# The layer spacing, mean nearest-neighbour distance and band gap of sheets that contain tungsten

The table below lists the calculated layer spacing, mean nearest-neighbour distance and band gap of 9 sheets that contain tungsten, obtained with r2SCAN+D3(BJ) in the unnamed code.

```
crystal         form  layer spacing (Å)  mean nearest-neighbour distance (Å)  band gap (eV)
WTeSe       3 layers               6.81                                 2.60          0.277
W2TeS3      3 layers               6.58                                 2.45          0.000
WMoTe4      2 layers               7.11                                 2.72          1.103
NbWSe2S2    4 layers               6.20                                 2.46          0.000
WMoSe3S     2 layers               6.48                                 2.47          1.172
Nb2W2MoS10  2 layers               6.05                                 2.41          0.000
WMo2S6      2 layers               6.18                                 2.40          1.212
W2Mo3Se7S3  2 layers               6.46                                 2.47          1.262
Cu2WP2Cl2   3 layers               5.20                                 2.27          0.000
```

Looking down the table, the crystals with a larger mean nearest-neighbour distance mostly show a larger layer spacing as well. W2Mo3Se7S3 does not fit this tendency: its mean nearest-neighbour distance is larger than that of W2TeS3 (2.47 Å against 2.45 Å), yet its layer spacing is smaller (6.46 Å against 6.58 Å). Of all entries, WMoTe4 shows the largest mean nearest-neighbour distance, 2.72 Å, and Cu2WP2Cl2 the smallest, 2.27 Å.